Phosphorus-doped crystals that contain sulfur and their calculated maximum atomic spin moment, substitution energy and maximum gap near the Fermi level

The following table presents calculated values of the maximum atomic spin moment, substitution energy and maximum gap near the Fermi level for 14 phosphorus-doped crystals that contain sulfur. The calculations were performed in VASP 6.6.1 with r2SCAN.

| crystal | crystal structure | defect | max. spin moment of an atom (μB) | substitution energy (eV) | max. gap near the Fermi level (eV) |
|---|---|---|---|---|---|
| Ga2Ag2Te3S | C2 | P-doped, cell of 32 atoms | 0.2 | 1.011 | 0.71 |
| Tl3SbS3 | R3m | P-doped, cell of 28 atoms | 0.3 | 2.176 | 0.93 |
| KS | P-62m | P-doped, cell of 36 atoms | 0.3 | 1.960 | 0.96 |
| Mg2SeS | P-4m2 | P-doped, cell of 32 atoms | 0.3 | 3.321 | 2.63 |
| MgZn2Cd2S5 | R3m | P-doped, cell of 40 atoms | 0.3 | 3.454 | 1.61 |
| MgCdSeS | Pmm2 | P-doped, cell of 32 atoms | 0.3 | 2.922 | 1.26 |
| ZrSn3S8 | R-3m | P-doped, cell of 24 atoms | 0.3 | 2.080 | 0.45 |
| Mg2ZnCdS4 | R3m | P-doped, cell of 32 atoms | 0.3 | 2.743 | 1.88 |
| Sn2SeS3 | Imm2 | P-doped, cell of 24 atoms | 0.3 | 2.183 | 0.45 |
| TiSn3S8 | R-3m | P-doped, cell of 24 atoms | 0.3 | 2.194 | 0.60 |
| CsLi3S2 | P-3m1 | P-doped, cell of 36 atoms | 0.3 | 3.593 | 2.01 |
| Cr2S3 | R-3 | P-doped, cell of 30 atoms | 2.9 | 1.951 | 0.30 |
| NaCrS2 | R-3m | P-doped, cell of 28 atoms | 3.1 | 2.497 | 0.88 |
| CsFeS2 | Immm | P-doped, cell of 32 atoms | 3.4 | 2.259 | 0.63 |

As a general tendency, rather than a rule, the crystals with a larger maximum gap near the Fermi level are also those with a higher substitution energy. The tendency does not hold for P-doped KS and P-doped TiSn3S8. The maximum gap near the Fermi level is 0.96 eV for P-doped KS and 0.60 eV for P-doped TiSn3S8, but the substitution energy of P-doped KS, 1.960 eV, is lower than the 2.194 eV of P-doped TiSn3S8. The maximum gap near the Fermi level ranges from 0.30 eV for P-doped Cr2S3 to 2.63 eV for P-doped Mg2SeS. The mean maximum gap near the Fermi level is 1.84 eV for the 4 crystals that contain magnesium and 0.79 eV for those that do not. Only neutral defects are treated, with energies defined relative to the pure elements as the source and sink of atoms.